**Maximum gap near the Fermi level and outward shift of the neighbours across point defects in crystals that contain selenium**

We calculate the maximum gap near the Fermi level and outward shift of the neighbours of 9 point defects in crystals that contain selenium with LDA, using CP2K 2026.2, and collect the results below.

| crystal | crystal structure | defect | max. gap near the Fermi level (eV) | mean outward shift of neighbours (Å) |
|---|---|---|---|---|
| ZrSe2 | CdI2 type | Se vacancy, cell of 26 atoms | 0.47 | 0.293 |
| Mo2TeSe3 | P3m1 | Te-on-Se antisite (site 3 of 3), cell of 24 atoms | 0.44 | 0.051 |
| Sn2SeS3 | Imm2 | Sn vacancy (next to 4 S and 2 Se), cell of 23 atoms | 0.29 | 0.010 |
| BiSbTeSe2 | – | Se vacancy (next to 1 Bi and 2 Sb), sheet, cell of 19 atoms | 0.51 | −0.033 |
| Ge3TeSeS | Cm | S-on-Se antisite, cell of 24 atoms | 0.33 | −0.044 |
| BiSbTe2Se | P1 | Se vacancy (next to 2 Bi and 1 Sb), cell of 29 atoms | 0.30 | −0.090 |
| Cd4Te3Se | R3m | Cd vacancy (site 2 of 2), −3% biaxial strain in the (111) plane, cell of 31 atoms | 0.47 | −0.387 |
| Cd5Te4Se | R3m | Te vacancy (site 3 of 4), cell of 29 atoms | 0.44 | −0.450 |
| Zn2HgTe2Se | Cm | Te vacancy (next to 1 Hg and 3 Zn), +4.5% biaxial strain in the (10-10) plane, cell of 23 atoms | 0.40 | −0.605 |

The table shows no clear relation between the maximum gap near the Fermi level and the outward shift of the neighbours. The Se vacancy in BiSbTeSe2 tops the table in maximum gap near the Fermi level with 0.51 eV. The Sn vacancy in Sn2SeS3 sits at the bottom with 0.29 eV.